## Transverse speed of sound, elastic constant C11, mean nearest-neighbour distance and Poisson's ratio of crystals of three elements

Each row holds one of 10 crystals of three elements, with its transverse speed of sound, elastic constant C11, mean nearest-neighbour distance and Poisson's ratio as calculated by PBEsol in the unnamed plane-wave code.

```
crystal            transverse speed of sound (km/s)  C11 (GPa)  mean nearest-neighbour distance (Å)  Poisson's ratio
ScAgSe2 (I-42d)                                 1.2         60                               2.5708             0.44
MgHfF6 (R-3)                                    3.0        101                               1.9879             0.23
BiVO4 (P4/nbm)                                  2.6        179                               1.8507             0.34
Al4Ni3Ru (P4/mmm)                               3.8        273                               2.4962             0.28
Nb4SeS3 (P-6m2)                                 3.7        277                               2.5126             0.27
Nb3AlCu2 (P4/mmm)                               2.9        279                               2.7355             0.32
AlGaO3 (R32)                                    4.8        421                               1.8965             0.28
VWC (I-4m2)                                     3.5        615                               2.0030             0.26
Ti3MoC4 (I4/mmm)                                6.0        648                               2.1369             0.21
WMo3N4 (P-3m1)                                  4.6        659                               2.1498             0.25
```

Crystals with a higher elastic constant C11 mostly have a higher transverse speed of sound as well. The tendency does not hold for Nb3AlCu2 and Al4Ni3Ru. Although Nb3AlCu2 has a higher elastic constant C11 (279 GPa, against 273 GPa for Al4Ni3Ru), its transverse speed of sound of 2.9 km/s is lower than the 3.8 km/s of Al4Ni3Ru. At 6.0 km/s, the transverse speed of sound of Ti3MoC4 is the highest in the table. ScAgSe2 sits at the other end with 1.2 km/s.